### Computed band gaps for crystals that contain oxygen

The table lists band gaps for 17 crystals that contain oxygen, calculated with HSE06@PBE in GPAW 26.7.0. Before this step, each structure was relaxed with PBE. The mass column is derived from the formula alone.

| crystal | structure | mean atomic mass (u) | band gap (eV) |
|---|---|---|---|
| MgO2 | Pa-3 | 19 | 6.14 |
| YPO4 | I4_1/amd | 31 | 7.86 |
| Mo2TeSO12 | I4mm | 34 | 2.71 |
| ZrGeO4 | P2_12_12 | 38 | 4.51 |
| Zr3GeO8 | C2/m | 40 | 3.89 |
| YNbO4 | P2/c | 41 | 5.42 |
| TaAlO4 | Cmc2_1 | 45 | 5.10 |
| TaAlO4 | Cmmm | 45 | 3.79 |
| KLiTa2O6 | Amm2 | 50 | 4.25 |
| ZnAlTlO4 | R3m | 52 | 2.36 |
| TeO2 | P2_12_12_1 | 53 | 4.06 |
| YAgO2 | R-3m | 57 | 2.61 |
| Ca4BiPO | I4mm | 59 | 1.94 |
| MgSn5O6 | P3m1 | 59 | 1.82 |
| AuSbO4 | C2/c | 64 | 3.43 |
| RbHf2AlS5O | Amm2 | 65 | 2.02 |
| Tl6SbAsO6 | Cm | 108 | 2.00 |

Of all entries, YPO4 shows the largest band gap (7.86 eV) and MgSn5O6 the smallest (1.82 eV). As a rule, the band gap is smaller in crystals whose mean atomic mass is higher. KLiTa2O6 and Mo2TeSO12 go against this tendency. KLiTa2O6 has the higher mean atomic mass (50 u against 34 u), yet its band gap is larger: 4.25 eV against 2.71 eV. Mean band gap: 5.30 eV for the 3 crystals that contain yttrium, 3.43 eV for the rest.